Using VASP 6.6.1 with PBE, the volumes per atom were calculated for 9 crystals that contain gallium, and the results are collected in the table below. It should be said that the mean atomic mass is taken from the formula and not from the calculations.

| crystal | mean atomic mass (u) | volume per atom (Å³) |
|---|---|---|
| GaBi (P4/nmm) | 139 | 27.51 |
| GaInSe2 (P2/m) | 86 | 23.97 |
| Ga2AsP (P2_13) | 61 | 20.51 |
| GaGe3 (Fm-3m) | 72 | 19.22 |
| Hf6Ga16Co7 (Fm-3m) | 90 | 14.99 |
| GaCoCuAs (Pmn2_1) | 67 | 14.28 |
| Ga4AsN3 (Pmm2) | 49 | 14.17 |
| Ga7AsN6 (R3m) | 46 | 13.13 |
| VMnGaNi (P-43m) | 59 | 12.07 |

The volume per atom ranges from 12.07 Å³ for VMnGaNi up to 27.51 Å³ for GaBi. As a rough trend, the volume per atom is larger for crystals whose mean atomic mass is higher. Hf6Ga16Co7 departs from this tendency: its mean atomic mass is higher than that of Ga2AsP (90 u against 61 u), yet its volume per atom is smaller (14.99 Å³ against 20.51 Å³).